**Crystals that contain nitrogen, calculated Debye temperature, shear modulus and volume per atom**

Listed here are 10 crystals that contain nitrogen and their Debye temperature, shear modulus and volume per atom, each value calculated by UPET with PET-OMat-S.

```
crystal     structure  elastic Debye temperature (K)  shear modulus (GPa)  volume per atom (Å³)
ScAl2Ga2N5       C2/m                            778               133.73                 9.619
NbCrN2          P-6m2                            732               165.20                 9.733
Sc2Al3InN6         Cm                            743               119.10                10.340
V2CN            P-6m2                            632                86.96                10.419
Ta2Mo4CN5        P3m1                            640               196.34                10.441
Ge2SnN4           R3m                            627               121.99                11.406
TaMn6PtN2      P4/mmm                            419                87.24                11.406
GaInN2           R-3m                            433                65.81                11.416
ZrHf2CN2         Imm2                            532               152.89                12.133
Hf4CN            Cmmm                            360                96.31                15.921
```

Of all entries, Hf4CN has the largest volume per atom, 15.921 Å³, and ScAl2Ga2N5 the smallest volume per atom, 9.619 Å³. A higher Debye temperature generally goes with a smaller volume per atom here, though not in every case. One exception: the Debye temperature of ZrHf2CN2 is higher than that of TaMn6PtN2, 532 K against 419 K, yet its volume per atom, 12.133 Å³, is larger than 11.406 Å³. Mean volume per atom: 12.229 Å³ for the 4 crystals that contain carbon, 10.653 Å³ for the others.